Here you find 7 crystals that contain carbon with their Grüneisen parameter, elastic constant C12 and elastic constant C11, all calculated with PET-OMAD-S using UPET.

| crystal | Grüneisen parameter at 300 K | C12 (GPa) | C11 (GPa) |
|---|---|---|---|
| VC (rock salt) | 2.026 | 131.75 | 587 |
| YB2C2 (P4/mbm) | 1.393 | 196.93 | 520 |
| TaC (WC type) | 1.826 | 149.70 | 435 |
| ZrTiC2 (P4/mmm) | 1.982 | 167.26 | 416 |
| CdNi3C (Pm-3m) | 1.910 | 124.22 | 344 |
| SnC (wurtzite) | 0.794 | 81.99 | 234 |
| Si7C (P-4m2) | 0.324 | 51.18 | 189 |

No crystal in the table has a Grüneisen parameter above that of VC (2.026) or below that of Si7C (0.324). As a rule, where the Grüneisen parameter is larger, the elastic constant C11 is higher too. Among the exceptions I count ZrTiC2 and YB2C2. Here the crystal with the larger Grüneisen parameter, ZrTiC2 (1.982 against 1.393), has the lower elastic constant C11 (416 GPa against 520 GPa).